Calculated volume per atom and band gap of crystals of space group P31c

The following table gives the volume per atom and band gap for 9 crystals of space group P31c. Every entry is the result of a PBEsol calculation performed with VASP 6.6.1.

```
crystal,volume per atom (Å³),band gap (eV)
KAlSiO4,14.49,4.5
Sn3N4,16.89,0.3
KAlSnO4,17.39,2.7
AlGa2Ag3S6,18.19,1.0
Si3P4,19.90,0.7
Ge3P4,21.26,0.2
Ge3As4,24.32,0.0
Si3Sb4,28.61,0.0
Ge3Sb4,30.28,0.0
```

By and large, band gap and volume per atom run against each other in this table. Consider AlGa2Ag3S6 and Sn3N4. The band gap is 1.0 eV for AlGa2Ag3S6 and 0.3 eV for Sn3N4, so AlGa2Ag3S6 has the larger band gap. Its volume per atom, however, is larger: 18.19 Å³, as against 16.89 Å³. A steady rise of the volume per atom appears in the series Ge3P4 21.26 Å³, Ge3As4 24.32 Å³, Ge3Sb4 30.28 Å³, in which only one element changes, moving down a group. The volume per atom ranges from 14.49 Å³ for KAlSiO4 to 30.28 Å³ for Ge3Sb4. If I take only the 3 crystals that contain aluminium, the mean volume per atom comes to 16.69 Å³. The remaining crystals give a mean of 23.54 Å³.